### Mean nearest-neighbour distance and formation energy of crystals that contain sulfur

The table collects MS2 results from VASP 6.6.1 for the mean nearest-neighbour distance and formation energy of 6 crystals that contain sulfur.

| crystal | mean nearest-neighbour distance (Å) | formation energy (eV/atom) |
|---|---|---|
| Ge4Te3S (Pm-3m) | 2.8954 | −0.04 |
| Ge4TeS3 (Pm-3m) | 2.7748 | −0.08 |
| CdHg3SeS3 (Amm2) | 2.5699 | −0.24 |
| Cd2SeS (P6_3mc) | 2.5730 | −0.59 |
| Zn2SeS (P6_3mc) | 2.3627 | −0.71 |
| Mg4HfTiS8 (P222_1) | 2.4435 | −1.53 |

The largest mean nearest-neighbour distance belongs to Ge4Te3S, with 2.8954 Å. At the other end, the mean nearest-neighbour distance of Zn2SeS is smallest, with 2.3627 Å. The formation energy mostly increases along with the mean nearest-neighbour distance: a larger mean nearest-neighbour distance usually comes with a higher formation energy. Compared with CdHg3SeS3, Cd2SeS has a larger mean nearest-neighbour distance (2.5730 Å against 2.5699 Å) but a lower formation energy (−0.59 eV/atom against −0.24 eV/atom), contrary to the trend.